Volume per atom and density for a set of crystals that contain cadmium

So far, 10 crystals that contain cadmium have been calculated with PET-OMAD-S in UPET 0.3.1, and their volume per atom and density are listed in the table. The mean atomic mass is not a calculated result but follows from the formula.

```
crystal       structure  volume per atom (Å³)  density (g/cm³)  mean atomic mass (u)
MgCdTe2             R3m                 33.78            4.816                  98.0
Al2CdTe2Se2        Ama2                 28.61            4.805                  82.8
MgZnCd2S4          P3m1                 22.76            4.037                  55.3
Cd2SnO4            Pbam                 12.69            7.620                  58.2
GaCdPd10As2        Pmmm                 15.47           10.704                  99.7
BeCd2Te3           Imm2                 29.63            5.760                 102.8
Cd3SnS4          P4/mmm                 20.59            5.888                  73.0
MgCdAg2          P4/mmm                 17.86            8.194                  88.1
Zn4CdSe5            R3m                 23.47            5.440                  76.9
Mg2Cd4Te3Se3       P3m1                 30.63            5.050                  93.2
```

Ranked by volume per atom, MgCdTe2 stands at the top with 33.78 Å³ and Cd2SnO4 at the bottom with 12.69 Å³. Crystals with a higher density mostly have a smaller volume per atom, though not in every case. The trend does not hold for BeCd2Te3 and MgZnCd2S4. Although BeCd2Te3 has the higher density (5.760 g/cm³ against 4.037 g/cm³), its volume per atom is larger: 29.63 Å³ against 22.76 Å³. Although BeCd2Te3 has the larger volume per atom, it is the denser of the two, because its atoms are heavier on average: 102.8 u against 55.3 u for MgZnCd2S4. Density is mean atomic mass over volume per atom, so this accounts for the difference. Of the crystals listed, 4 contain tellurium. Their mean volume per atom is 30.66 Å³, while the remaining ones average 18.81 Å³.